## Formation energy, density and mean nearest-neighbour distance of crystals of three elements

For 9 crystals of three elements, we collect here the formation energy, density and mean nearest-neighbour distance as obtained from PBEsol calculations carried out in VASP. The mean atomic mass simply reflects the formula of each crystal and is not a calculated result.

| crystal | mean atomic mass (u) | formation energy (eV/atom) | density (g/cm³) | mean nearest-neighbour distance (Å) |
|---|---|---|---|---|
| Zr3NbO8 (Amm2) | 41 | −3.2586 | 6.3 | 2.059 |
| Ga3Sb2P5 (R3m) | 61 | −0.0584 | 4.4 | 2.431 |
| Zr2TaC3 (P-6m2) | 67 | −0.5659 | 7.8 | 2.191 |
| Hf2MnCo (I4mm) | 118 | −0.3371 | 13.1 | 2.677 |
| In2Ni3Bi2 (C2/m) | 118 | −0.0717 | 10.3 | 2.609 |
| InAuSn (Cm) | 144 | −0.1300 | 10.2 | 2.793 |
| Na2PbO2 (P2_12_12_1) | 57 | −1.2979 | 5.7 | 2.222 |
| TaPtSi2 (P4/mmm) | 108 | −0.4686 | 12.5 | 2.656 |
| Sr3As2O8 (R-3m) | 42 | −2.3692 | 5.0 | 1.879 |

Crystals with a higher mean atomic mass tend to have a higher formation energy as well. Among the departures from this tendency is Hf2MnCo. Its mean atomic mass of 118 u exceeds the 61 u of Ga3Sb2P5, whereas its formation energy (−0.3371 eV/atom) is lower than the −0.0584 eV/atom found for Ga3Sb2P5. Among these crystals, Ga3Sb2P5 has the highest formation energy, at −0.0584 eV/atom, while Zr3NbO8 has the lowest, at −3.2586 eV/atom.